We calculated the distance to the site's neighbours, change in volume per atom and maximum gap near the Fermi level of 11 point defects in crystals that contain bismuth with HSE06. The runs were done in the unnamed code. The table below collects the results.

| crystal | crystal structure | defect | mean distance to neighbours (Å) | change in volume (%) | max. gap near the Fermi level (eV) |
|---|---|---|---|---|---|
| BaBiO3 | C2/m | 25% As | 1.87 | −6.1 | 1.62 |
| BiFeO3 | R3c | Ta-doped, cell of 40 atoms | 2.02 | −0.2 | 1.74 |
| Ti4Bi2O11 | C2/m | P-doped, cell of 34 atoms | 2.20 | 6.0 | 1.20 |
| Bi2SiO5 | Cmc2_1 | Ti-doped, cell of 32 atoms | 2.21 | 0.6 | 2.36 |
| BaBBiS4 | P-1 | Zn-doped, cell of 42 atoms | 2.23 | −0.3 | 1.83 |
| Zn2BiSbO6 | R-3 | F-doped, cell of 30 atoms | 2.25 | 3.2 | 2.22 |
| Bi2O3 | P31c | 12.5% Cd | 2.30 | 1.6 | 2.11 |
| AlBiO3 | R3c | 25% Sb | 2.41 | 1.3 | 3.91 |
| Sr2ZnBiP | P2_1/m | Ge-doped, cell of 30 atoms | 2.49 | −1.4 | 0.62 |
| Bi2S3O12 | C2/c | Sb-doped, cell of 34 atoms | 2.60 | 0.7 | 5.65 |
| SrAgBiSe3 | P2_1/m | Sn-doped, cell of 24 atoms | 2.89 | −0.7 | 0.72 |

At 2.89 Å, Sn-doped SrAgBiSe3 shows the largest distance to the site's neighbours of the set. BaBiO3 with 25% As shows the smallest, with 1.87 Å. We find no clear trend between the maximum gap near the Fermi level and the distance to the site's neighbours. The 8 crystals that contain oxygen have a mean distance to the site's neighbours of 2.23 Å. The remaining crystals average 2.54 Å.